## Crystals of space group C2 that contain magnesium: band gap, lattice parameter c and volume per atom

The table below lists the band gap, lattice parameter c and volume per atom of 7 crystals of space group C2 that contain magnesium, all calculated with PBE in CP2K.

```
crystal     band gap (eV)  c (Å)  volume per atom (Å³)
MgZn4CdO6            0.69  6.696                 13.16
MgSi2SnO7            3.00  4.722                 11.78
Mg2WMoO8             3.26  4.900                 13.07
Lu3YMg2              0.00  6.554                 28.13
MgZn2Cd3O6           0.30  6.961                 14.65
LuY3Mg2              0.00  6.623                 29.28
MgGa2Se2S2           2.01  5.633                 24.66
```

There is a general tendency for the band gap to be smaller where the lattice parameter c is larger, with some exceptions. It doesn't hold for MgZn4CdO6 and Lu3YMg2. With 6.696 Å against 6.554 Å, MgZn4CdO6 has the larger lattice parameter c of the two, yet its band gap (0.69 eV) is larger than that of Lu3YMg2 (0.00 eV). The largest lattice parameter c here belongs to MgZn2Cd3O6, at 6.961 Å. The smallest lattice parameter c belongs to MgSi2SnO7, at 4.722 Å.